The table below lists elastic constant C11, transverse speed of sound and Poisson's ratio for 15 crystals that contain strontium. All values were calculated with MACE-MPA-0 in MACE 0.3.16.

```
crystal            structure  C11 (GPa)  transverse speed of sound (km/s)  Poisson's ratio
SrHfO3                P4/mbm      250.9                             3.613           0.2384
SrCd2As2               P-3m1       93.4                             2.094           0.2763
Sr3Ti2RuO9             P-3m1      274.2                             3.887           0.2890
SrMgS2                P4/mmm      104.8                             3.402           0.2360
SrB6                   Pm-3m      364.3                             5.119           0.2611
SrTi2PbO6              Fm-3m      293.5                             3.858           0.2656
Ba2SrZr3O9             P-3m1      261.8                             3.857           0.2651
SrZrAl2O6             P4/mmm      319.3                             4.848           0.2215
SrCd2P2                P-3m1      104.8                             2.395           0.2796
Sr3SiO                 Pm-3m       90.2                             2.995           0.1875
SrHfFe2O6                 R3      252.0                             2.960           0.3210
SrGeS3      cubic perovskite      111.6                             2.479           0.3164
Sr2HfSiO6              Fm-3m      326.8                             4.127           0.2453
SrCaTa2O6             P4/mmm      362.6                             2.881           0.3532
SrWS4                 I4_1/a       61.9                             1.912           0.3283
```

As a general tendency, the transverse speed of sound is higher in crystals whose elastic constant C11 is higher. Compare SrCaTa2O6 and Ba2SrZr3O9: the elastic constant C11 is higher for SrCaTa2O6 (362.6 GPa against 261.8 GPa), while the transverse speed of sound of SrCaTa2O6 is lower (2.881 km/s against 3.857 km/s). SrGeS3 and Sr3SiO do not follow the tendency either, since SrGeS3 has the higher elastic constant C11 (111.6 GPa vs. 90.2 GPa) while its transverse speed of sound is lower than that of Sr3SiO (2.479 km/s vs. 2.995 km/s). For the 3 crystals that contain sulfur, the transverse speed of sound averages 2.598 km/s. The other crystals average 3.553 km/s. SrB6 and SrCaTa2O6 have nearly the same elastic constant C11 (364.3 GPa and 362.6 GPa) but clearly different transverse speeds of sound (5.119 km/s and 2.881 km/s). Among these crystals, SrB6 has the highest transverse speed of sound (5.119 km/s) and SrWS4 the lowest (1.912 km/s).